# Tabulated density, formation energy, mean nearest-neighbour distance and density of states near the Fermi level of crystals of three elements

The table below lists the density, formation energy, mean nearest-neighbour distance and density of states near the Fermi level of 15 crystals of three elements, as calculated with PBE in GPAW 26.7.0.

```
crystal      structure  density (g/cm³)  formation energy (eV/atom)  mean nearest-neighbour distance (Å)  DOS within 0.2 eV of the Fermi level (states/eV per atom)
In4CuPd           I422              8.5                      -0.205                                 2.82                                                        0.4
LiMgCd    half-Heusler              3.5                       0.070                                 2.81                                                        0.5
Hf4Si3Ge          P2/m             10.0                      -0.454                                 2.72                                                        0.5
TiCu2Au          F-43m             10.5                      -0.161                                 2.68                                                        0.8
LaAu2Si2        I4/mmm              9.8                      -0.662                                 2.66                                                        0.3
Ge2Pb3C          I-4m2              7.7                       0.746                                 2.59                                                        0.3
NiCuRu            P3m1              9.9                       0.166                                 2.54                                                        1.2
InCoNi        P6_3/mmc              9.1                       0.198                                 2.53                                                        1.3
Ba2CuS3            P-6              3.4                      -1.122                                 2.51                                                        0.7
NiRuGe4           R-3m              7.5                      -0.118                                 2.50                                                        0.5
ZrNiP2          P4/nmm              6.0                      -0.986                                 2.47                                                        0.4
GePb2C            P3m1              8.1                       0.996                                 2.45                                                        0.4
Mn6PtIr          P-6m2             12.5                      -0.168                                 2.44                                                        0.8
In2TeO2         I4/mmm              7.1                      -0.856                                 2.44                                                        0.2
ZrTi2C3          P-3m1              5.5                      -0.851                                 2.22                                                        0.2
```

The mean nearest-neighbour distance ranges from 2.22 Å for ZrTi2C3 to 2.82 Å for In4CuPd. No clear relation between mean nearest-neighbour distance and density is apparent in this table. The densities here are likely slightly too low, since PBE usually gives volumes slightly larger than measured.